For 9 crystals of three elements, I give the band gap and extinction coefficient at 193 nm below. These are calculated values, obtained with LDA as implemented in Elk. Before these calculations, all structures were relaxed with HSE06.

| crystal | structure | band gap (eV) | extinction coefficient at 193 nm |
|---|---|---|---|
| Ca4H3F5 | P-43m | 4.5 | 0.53 |
| RbCdF3 | cubic perovskite | 2.9 | 0.62 |
| NaCdF3 | cubic perovskite | 2.3 | 0.50 |
| MgSiO3 | R-3 | 6.2 | 0.06 |
| Ba2SnO4 | I4/mmm | 2.7 | 1.05 |
| CaAg2S2 | P-3m1 | 0.6 | 1.78 |
| Ge3PbTe4 | R3m | 0.5 | 1.62 |
| Ca4H7F | P-43m | 0.8 | 1.02 |
| CaHF | half-Heusler | 4.3 | 0.64 |

Crystals with a higher extinction coefficient at 193 nm mostly have a smaller band gap, though not in every case. CaHF and NaCdF3 do not fit the tendency. With 0.64 against 0.50, CaHF has the higher extinction coefficient at 193 nm, while its band gap of 4.3 eV is larger than the 2.3 eV of NaCdF3. The highest extinction coefficient at 193 nm in the table belongs to CaAg2S2, at 1.78, and the lowest to MgSiO3, at 0.06.